## Mean nearest-neighbour distance and surface energy across films with (010) faces that contain nitrogen

The table below lists 10 films with (010) faces that contain nitrogen with their mean nearest-neighbour distance and surface energy, all of them calculated with PET-MAD-S 1.6 in UPET 0.3.1.

| crystal | crystal structure | film | mean nearest-neighbour distance (Å) | surface energy (J/m²) |
|---|---|---|---|---|
| Ga2AsN(010) | Cm | 5.3 Å | 2.021 | 0.790 |
| Sc3In2N5(010) | Immm | 9.1 Å | 2.226 | 1.176 |
| ZrHfNbN3(010) | Imm2 | 4.5 Å | 2.189 | 1.374 |
| Hf2TiN3(010) | Immm | 4.5 Å | 2.172 | 1.510 |
| HfTi2CN2(010) | Immm | 8.8 Å | 2.113 | 1.517 |
| AlGaInN3(010) | Cm | 14.7 Å | 1.919 | 1.766 |
| Ga3AlN4(010) | Cm | 6.4 Å | 1.853 | 2.028 |
| Zr4CN(010) | Cmmm | 11.5 Å | 2.257 | 2.142 |
| TaWN2(010) | Pmc2_1 | 11.7 Å | 2.152 | 2.641 |
| Ta2NbCN2(010) | Amm2 | 18.5 Å | 2.077 | 3.169 |

Zr4CN(010) comes out with the largest mean nearest-neighbour distance in the table, 2.257 Å, while Ga3AlN4(010) has the smallest, 1.853 Å. Knowing the surface energy of a crystal here doesn't tell you much about its mean nearest-neighbour distance, since the two aren't related in any obvious way.